This table contains calculated values of maximum shift of a host atom and defect formation energy for 16 nitrogen interstitials. The calculations used PET-OMAD-S and were carried out in UPET.

| crystal | crystal structure | defect | max. shift of a host atom (Å) | defect formation energy (eV) |
|---|---|---|---|---|
| Be2B | antifluorite | N interstitial, cell of 49 atoms | 2.060 | -2.40 |
| CuO | P4_2/mmc | N interstitial, cell of 33 atoms | 0.986 | 2.46 |
| ZrHfN2 | P-6m2 | N interstitial, cell of 37 atoms | 0.649 | 3.02 |
| AuSn4 | C2/c | N interstitial, cell of 31 atoms | 0.645 | 1.12 |
| HfVN2 | P-6m2 | N interstitial, +2.4% biaxial strain in the (0001) plane, cell of 37 atoms | 0.644 | 2.73 |
| Y3Sc2InN6 | Pmm2 | N interstitial, cell of 25 atoms | 0.626 | 1.74 |
| PdGe | Pnma | N interstitial, cell of 33 atoms | 0.619 | 2.31 |
| TaNbN2 | P-6m2 | N interstitial, cell of 33 atoms | 0.617 | 3.99 |
| In2PN | P3m1 | N interstitial, cell of 37 atoms | 0.558 | 1.74 |
| WMo3N4 | P-6m2 | N interstitial, cell of 33 atoms | 0.510 | 2.58 |
| MoN | P6_3/mmc | N interstitial, cell of 33 atoms | 0.490 | 2.62 |
| ZnAl3C3 | R3m | N interstitial, cell of 29 atoms | 0.476 | -0.47 |
| ZrCu5 | F-43m | N interstitial, cell of 25 atoms | 0.406 | 0.64 |
| SrCu2As2 | I4/mmm | N interstitial, cell of 26 atoms | 0.281 | 2.25 |
| Ag | fcc | N interstitial, cell of 28 atoms | 0.124 | 3.23 |
| Pd | hcp | N interstitial, cell of 37 atoms | 0.066 | 0.76 |

In this set of crystals, defect formation energy shows no clear dependence on maximum shift of a host atom. Of all entries, the N interstitial in Be2B has the largest maximum shift of a host atom, 2.060 Å, and the N interstitial in Pd the smallest, 0.066 Å.